Computed minimum direct gaps for a set of crystals that contain magnesium

The minimum direct gaps in this table belong to 14 crystals that contain magnesium and result from calculations with LDA in FLEUR. All calculations use geometries relaxed beforehand with r2SCAN. The mean atomic mass is not a result of the calculations. It follows directly from the formula.

```
crystal            minimum direct gap (eV)  mean atomic mass (u)
Sr2MgTeO6 (Fm-3m)                    2.550                 42.31
MgCdSiGeO6 (R3)                      3.280                 33.34
MgF2 (rutile)                        6.859                 20.77
BaMg2Bi2 (P-3m1)                     0.437                120.78
Mg3P2 (Pn-3m)                        1.118                 26.97
MgTe (wurtzite)                      2.234                 75.95
Mg2SiGeO6 (C2/m)                     3.731                 24.53
Mg3ZnS4 (C2/m)                       1.754                 33.32
MgZn3F8 (Immm)                       4.090                 31.04
MgZn4O5 (C2/m)                       1.750                 36.58
MgSe (wurtzite)                      2.410                 51.64
Mg2PbTe2Se (Imm2)                    1.509                 98.33
MgS (wurtzite)                       3.205                 28.18
MgGeAs2 (I-42d)                      0.574                 61.69
```

- As the minimum direct gap rises, the mean atomic mass tends to fall.
- Sr2MgTeO6 and Mg3P2 go against the tendency. The minimum direct gap of Sr2MgTeO6 is larger (2.550 eV, compared with 1.118 eV), and still its mean atomic mass is higher: 42.31 u compared with 26.97 u.
- Only one element changes in MgS 3.205 eV, MgSe 2.410 eV, MgTe 2.234 eV, moving down its group, and each step lowers the minimum direct gap.